Crystals that contain silicon: band gap, mean nearest-neighbour distance and shear modulus

The band gap, mean nearest-neighbour distance and shear modulus of 11 crystals that contain silicon were obtained from rVV10 calculations run in the unnamed plane-wave code, and the results are tabulated here.

\begin{tabular}{lrrrr}
\hline
crystal & structure & band gap (eV) & mean nearest-neighbour distance (Å) & shear modulus (GPa) \\
\hline
SnSiO4 & Cmmm & 1.6 & 1.86 & 118.02 \\
SrAlSiH & P3m1 & 0.7 & 2.12 & 40.07 \\
SiP & C2/m & 0.9 & 2.29 & 25.63 \\
Cr2SiGeS6 & R3 & 0.6 & 2.27 & 23.32 \\
Al2Si2TeS & P2/m & 1.0 & 2.41 & 16.98 \\
SiGeSn2O8 & Immm & 0.9 & 1.89 & 102.91 \\
SiS2 & CdI2 type & 1.3 & 2.34 & 29.60 \\
In2SiS3 & P-1 & 1.4 & 2.40 & 7.19 \\
SiO2 & CdI2 type & 5.6 & 1.81 & 55.08 \\
Zn2SiGeSe6 & R3 & 0.0 & 2.45 & 14.51 \\
Al4Si4TeS3 & Pm & 1.3 & 2.38 & 21.25 \\
\hline
\end{tabular}

- Crystals with a larger mean nearest-neighbour distance mostly had a lower shear modulus.
- One counterexample was SiS2, whose mean nearest-neighbour distance of 2.34 Å was larger than that of Cr2SiGeS6, at 2.27 Å. Its shear modulus, 29.60 GPa, was nevertheless higher than the 23.32 GPa found for Cr2SiGeS6.
- The shear modulus ranged from 7.19 GPa for In2SiS3 to 118.02 GPa for SnSiO4.